**Worked example: Young's modulus and lattice parameter a for crystals with the zinc-blende structure**

Each row of the table is one of 11 crystals with the zinc-blende structure. The columns give Young's modulus and lattice parameter a, calculated with PET-OMAD-S+D3(BJ) and the program UPET.

```
crystal,Young's modulus (GPa),a (Å)
AlN,290.7,4.353
BAs,263.2,4.740
InN,136.1,4.959
CuCl,20.2,5.228
GaP,115.8,5.387
AlP,110.1,5.426
GaAs,96.3,5.604
CdS,43.1,5.772
CdSe,37.8,6.019
InAs,65.6,6.029
AlSb,77.0,6.087
```

The Young's modulus ranges from 20.2 GPa for CuCl to 290.7 GPa for AlN. So AlN has the highest value, and CuCl has the lowest. A tendency appears when we sort by the Young's modulus. As the Young's modulus becomes higher, the lattice parameter a mostly becomes smaller. AlSb and CuCl run against this tendency. Although AlSb has the higher Young's modulus (77.0 GPa, compared with 20.2 GPa for CuCl), its lattice parameter a of 6.087 Å is larger than the 5.228 Å of CuCl.